# Films with (100) faces and their electron affinity and minimum direct gap

For 16 films with (100) faces, the table gives the electron affinity and minimum direct gap. These values come from calculations with HSE06@PBE, carried out in GPAW. Before these calculations, the structures had been relaxed with a different method, PBEsol.

| crystal | crystal structure | film | electron affinity (eV) | minimum direct gap (eV) |
|---|---|---|---|---|
| Al2InAsP2(100) | Imm2 | 4.0 Å | 3.39 | 2.761 |
| LaAgSO(100) | P4/nmm | 8.1 Å | 2.45 | 2.278 |
| Na5Br2Cl3(100) | C2/m | 13.6 Å | 1.69 | 5.637 |
| MgZnHgTe3(100) | Imm2 | 8.9 Å | 3.59 | 2.077 |
| MgGeN2(100) | Pna2_1 | 13.7 Å | 3.06 | 2.749 |
| CdPbSe2(100) | Pmn2_1 | 4.0 Å | 3.92 | 1.569 |
| Ga2InAs2P(100) | I-4m2 | 4.0 Å | 3.50 | 1.873 |
| Al3Sb2P(100) | Imm2 | 4.2 Å | 3.45 | 2.392 |
| Zn5Te4Se(100) | I-4 | 4.7 Å | 3.32 | 2.789 |
| GaInTeS(100) | Pmn2_1 | 6.1 Å | 4.71 | 0.968 |
| InHO2(100) | Pmn2_1 | 8.2 Å | 4.36 | 3.187 |
| SrLaGaO4(100) | I4mm | 9.6 Å | 1.52 | 4.117 |
| Mg4ZnO5(100) | C2/m | 17.2 Å | 3.88 | 1.789 |
| SiGe(100) | C2/c | 9.6 Å, H-capped | 3.28 | 1.683 |
| Ga2AsP(100) | P-4m2 | 5.9 Å | 4.69 | 1.456 |
| MgZn2S3(100) | I-4m2 | 5.8 Å | 3.15 | 3.681 |

On the whole, crystals with a larger electron affinity have a smaller minimum direct gap, though there are exceptions. One exception is InHO2(100) compared with SiGe(100). Although the electron affinity of InHO2(100) is larger, at 4.36 eV against 3.28 eV, its minimum direct gap of 3.187 eV is larger than the 1.683 eV of SiGe(100). Likewise, when we compare Zn5Te4Se(100) with LaAgSO(100), Zn5Te4Se(100) has the larger electron affinity of the two, at 3.32 eV versus 2.45 eV, whereas its minimum direct gap, 2.789 eV, is larger than that of LaAgSO(100), which is 2.278 eV. No crystal in the table exceeds GaInTeS(100) in electron affinity, which reaches 4.71 eV there, and none falls below SrLaGaO4(100), at 1.52 eV.